**Computed maximum shift of a host atom and outward shift of the neighbours for point defects in crystals that contain tellurium**

Here we report calculated maximum shift of a host atom and outward shift of the neighbours for 7 point defects in crystals that contain tellurium. All values come from PET-OMat-S calculations run in UPET.

```
crystal,crystal structure,defect,max. shift of a host atom (Å),mean outward shift of neighbours (Å)
HfTe2,–,"Te vacancy, sheet, cell of 35 atoms",0.4,0.44
Sb2TeSeS,–,"S vacancy, sheet, cell of 34 atoms",0.3,0.23
IrTeSe,R3,"Se vacancy (site 2 of 2), cell of 23 atoms",0.4,0.02
Zr3Te2S,R32,"Te vacancy, cell of 23 atoms",0.1,-0.10
KInTe2,I4/mcm,"In vacancy, cell of 31 atoms",0.6,0.50
CdSnTe2,Cmmm,"Cd-on-Te antisite (site 2 of 4), cell of 24 atoms",0.1,0.05
Cd4TeSeS2,Amm2,"S-on-Te antisite, cell of 32 atoms",0.2,-0.21
```

Looking at the outward shift of the neighbours, the largest value belongs to the In vacancy in KInTe2 (0.50 Å) and the smallest to the S-on-Te antisite in Cd4TeSeS2 (-0.21 Å). As a rule, though not a strict one, the maximum shift of a host atom increases along with the outward shift of the neighbours. The trend does not hold for the S vacancy in Sb2TeSeS and the Se vacancy in IrTeSe. Although the outward shift of the neighbours of the S vacancy in Sb2TeSeS is larger (0.23 Å versus 0.02 Å), its maximum shift of a host atom (0.3 Å) is smaller than that of the Se vacancy in IrTeSe (0.4 Å). Averaged over the 3 crystals that contain sulfur, the outward shift of the neighbours is -0.03 Å. For the remaining crystals it is 0.25 Å.